Using MACE 0.3.16 with MACE-MPA-0, the density and maximum zone-centre phonon frequency without LO shift were calculated for 20 crystals of two elements. The table below shows what came out.

| crystal | structure | density (g/cm³) | max. phonon at Γ, no LO shift (cm⁻¹) |
|---|---|---|---|
| ScAg | CsCl type | 6.206 | 141.9 |
| TaGe | P6_3/mmc | 9.652 | 223.3 |
| GeSn7 | Cm | 5.526 | 181.7 |
| Ta2C | CdI2 type | 14.978 | 574.2 |
| SmGd | NiAs type | 7.705 | 76.0 |
| CuW | CsCl type | 14.948 | 206.1 |
| ZrO2 | rutile | 5.116 | 721.2 |
| CoCu3 | P-6m2 | 8.852 | 236.8 |
| AlCd | Fd-3m | 5.623 | 148.2 |
| Pd3Sn | Cu3Au type | 10.887 | 188.8 |
| NaO | P4_2/mmc | 1.880 | 334.1 |
| V2Te3 | R-3 | 6.429 | 182.8 |
| Pt2W | Immm | 20.563 | 156.2 |
| Ag4Au | Ccce | 10.249 | 153.0 |
| CsBr | rock salt | 3.577 | 72.4 |
| VO2 | rutile | 4.439 | 704.3 |
| Ti3W4 | I4mm | 12.767 | 234.2 |
| ScP | rock salt | 3.363 | 301.0 |
| Co3Pd | Cu3Au type | 9.671 | 210.9 |
| TmCd | CsCl type | 9.223 | 101.1 |

Among these crystals, the density is highest for Pt2W, where it reaches 20.563 g/cm³. It is lowest for NaO, at 1.880 g/cm³. It is natural to ask whether the maximum zone-centre phonon frequency without LO shift and the density are linked. For the crystals in this table, there is no clear sign that they are. The 3 crystals that contain tungsten have a mean density of 16.093 g/cm³, while the rest have a mean of 7.257 g/cm³.